## Effective electron mass and band gap of crystals of space group Cm

Calculated with LDA in CP2K: effective electron mass and band gap of 11 crystals of space group Cm. Geometries were taken from PBE relaxations done before these calculations.

```json
[
  {"crystal": "Al3GaIn4N8", "electron mass (mₑ)": 0.13, "band gap (eV)": 0.73},
  {"crystal": "Cs4Sb3As2P", "electron mass (mₑ)": 0.64, "band gap (eV)": 0.31},
  {"crystal": "Zn4TeSeS2", "electron mass (mₑ)": 0.10, "band gap (eV)": 0.71},
  {"crystal": "GaIn3O6", "electron mass (mₑ)": 0.15, "band gap (eV)": 0.81},
  {"crystal": "Al4GaBN6", "electron mass (mₑ)": 0.33, "band gap (eV)": 3.81},
  {"crystal": "Y2ScInN4", "electron mass (mₑ)": 0.37, "band gap (eV)": 0.87},
  {"crystal": "YAlGa2N4", "electron mass (mₑ)": 0.20, "band gap (eV)": 1.63},
  {"crystal": "Al3Ga5N8", "electron mass (mₑ)": 0.22, "band gap (eV)": 2.53},
  {"crystal": "Y4ScInN6", "electron mass (mₑ)": 0.28, "band gap (eV)": 0.55},
  {"crystal": "BiSb3Te4Se2", "electron mass (mₑ)": 0.12, "band gap (eV)": 0.40},
  {"crystal": "AlGa3In3BN8", "electron mass (mₑ)": 0.12, "band gap (eV)": 0.70}
]
```

Of all entries, Cs4Sb3As2P shows the largest effective electron mass (0.64 mₑ) and Zn4TeSeS2 the smallest (0.10 mₑ). No clear link between band gap and effective electron mass appears here.

Calculated with LDA, band gaps are mostly smaller than measured.